The table below lists the shear modulus, elastic constant C11, maximum zone-centre phonon frequency without LO shift and elastic constant C44 of 16 crystals of space group P4/mmm. All values were calculated with PBE in the unnamed code.

\begin{tabular}{lrrrr}
\hline
crystal & shear modulus (GPa) & C11 (GPa) & max. phonon at Γ, no LO shift (cm⁻¹) & C44 (GPa) \\
\hline
BaAl4Si3 & 15 & 71.4 & 359.47 & 11.8 \\
KScNb2O6 & 48 & 327.0 & 755.23 & 14.2 \\
ZnSnPF & 19 & 49.7 & 349.36 & 17.3 \\
Pd2SiGe & 22 & 167.5 & 174.86 & 25.9 \\
BaSnSeO2 & 46 & 158.2 & 359.10 & 27.6 \\
KPd2As2 & 20 & 108.0 & 202.92 & 31.9 \\
GaPb2SbO6 & 72 & 266.6 & 663.14 & 58.4 \\
LiTi2BiO6 & 74 & 294.4 & 758.86 & 61.3 \\
Na2TiMoO6 & 96 & 387.6 & 770.41 & 68.9 \\
Ba2ZrSnO6 & 90 & 268.5 & 678.14 & 86.1 \\
Ba2TiTaO6 & 102 & 320.3 & 583.78 & 98.5 \\
Al2NiRu & 101 & 282.2 & 373.49 & 106.6 \\
Al2CoCu & 72 & 209.7 & 356.81 & 113.3 \\
FeNi4Ir2Ge & 92 & 381.2 & 263.26 & 127.4 \\
SrCaGe2O6 & 115 & 283.9 & 730.77 & 131.6 \\
TaCo2Ir & 153 & 423.4 & 231.11 & 191.1 \\
\hline
\end{tabular}

There is a general tendency for the elastic constant C44 and the shear modulus to rise together, so a higher elastic constant C44 usually comes with a higher shear modulus. An exception is Al2CoCu: its elastic constant C44 is higher than that of Na2TiMoO6 (113.3 GPa against 68.9 GPa), yet its shear modulus is lower (72 GPa against 96 GPa). TaCo2Ir has the highest elastic constant C44 in the table (191.1 GPa), while the lowest elastic constant C44 belongs to BaAl4Si3 (11.8 GPa).